# Computed electron affinity, ionisation energy and minimum direct gap for films that contain oxygen

For 12 films that contain oxygen, the electron affinity, ionisation energy and minimum direct gap were computed with rSCAN in VASP 6.6.1, and the results appear in the table. All crystal structures had been relaxed beforehand using r2SCAN.

```
crystal       crystal structure    film  electron affinity (eV)  ionisation energy (eV)  minimum direct gap (eV)
HfO2(100)                Pca2_1   5.2 Å                    3.21                   7.789                    4.581
HfSiO4(010)                Cmmm   6.6 Å                    4.99                   7.675                    2.684
Ga2O3(0001)                R-3c   6.7 Å                    3.67                   7.323                    3.721
HfTiO4(010)            P2_12_12   7.6 Å                    3.93                   6.846                    2.915
ZrSO(100)                P4/nmm   9.0 Å                    4.32                   6.246                    1.922
Nb2O5(010)                 Pmmn  19.3 Å                    4.58                   6.143                    2.155
CdO(110)            zinc blende  10.8 Å                    5.27                   5.930                    0.657
Al4CO4(010)              Cmc2_1   8.6 Å                    4.94                   5.780                    0.838
MgHf2O5(001)               Cmcm  10.4 Å                    1.58                   5.709                    4.333
MgO(001)              rock salt  12.6 Å                    1.25                   5.538                    4.292
LiScO2(001)            P4_12_12   6.6 Å                    1.44                   5.264                    3.825
Y2O3(010)                  Pccn  18.2 Å                    1.65                   4.031                    2.403
```

The minimum direct gap and the electron affinity tended to move in opposite directions in this table. Not every pair followed this tendency. HfO2(100) had the larger minimum direct gap (4.581 eV against 3.825 eV for LiScO2(001)), yet its electron affinity was larger: 3.21 eV against 1.44 eV.